Calculated densities of states near the Fermi level of crystals of space group P6_3mc that contain tin

We calculated the densities of states near the Fermi level for 13 crystals of space group P6_3mc that contain tin with PBEsol in VASP 6.6.1. The results are given in the table. Unlike the other columns, the mean atomic mass was not calculated but taken from the chemical formula.

| crystal | DOS within 0.2 eV of the Fermi level (states/eV per atom) | mean atomic mass (u) |
|---|---|---|
| SiGe2Sn | 0.046 | 73.01 |
| AgSnN | 0.048 | 80.20 |
| GeSn2C | 0.221 | 80.52 |
| TiSn | 1.027 | 83.29 |
| YAgSn | 0.168 | 105.16 |
| NbSn | 1.374 | 105.81 |
| NdCuSn | 2.506 | 108.83 |
| MgAuSn | 0.343 | 113.33 |
| LuCuSn | 0.153 | 119.08 |
| NdAgSn | 2.516 | 123.61 |
| YAuSn | 0.147 | 134.86 |
| TaSn | 0.984 | 149.83 |
| LuAuSn | 0.143 | 163.55 |

Of all entries, NdAgSn had the highest density of states near the Fermi level (2.516 states/eV per atom) and SiGe2Sn the lowest density of states near the Fermi level (0.046 states/eV per atom). The mean atomic mass did not follow the density of states near the Fermi level in any clear way here.